Calculated minimum direct gaps for crystals that contain silicon

The minimum direct gaps of 7 crystals that contain silicon are tabulated below. I obtained them from calculations with PBEsol, carried out in FLEUR. The geometries come from an earlier relaxation with LDA. The column with the mean atomic mass comes from the formula alone.

```
crystal,structure,minimum direct gap (eV),mean atomic mass (u)
SiGeO4,Cmmm,3.3,27
RuSi,P2_13,0.3,65
SiGe,R-3m,0.9,50
HfSiO4,Cmmm,1.9,45
Si3Ge4Sn,P-43m,0.3,62
SiPbO3,cubic perovskite,3.1,57
SiGe,zinc blende,1.8,50
```

In general, a larger minimum direct gap goes with a lower mean atomic mass in this set, with some exceptions. I find that SiPbO3 and SiGe (R-3m) break the tendency. SiPbO3 has the larger minimum direct gap (3.1 eV to 0.9 eV), while its mean atomic mass, 57 u, is higher than that of SiGe (R-3m), 50 u. Crystals that contain oxygen (3 of them) average 2.8 eV in minimum direct gap, while the remaining ones average 0.8 eV.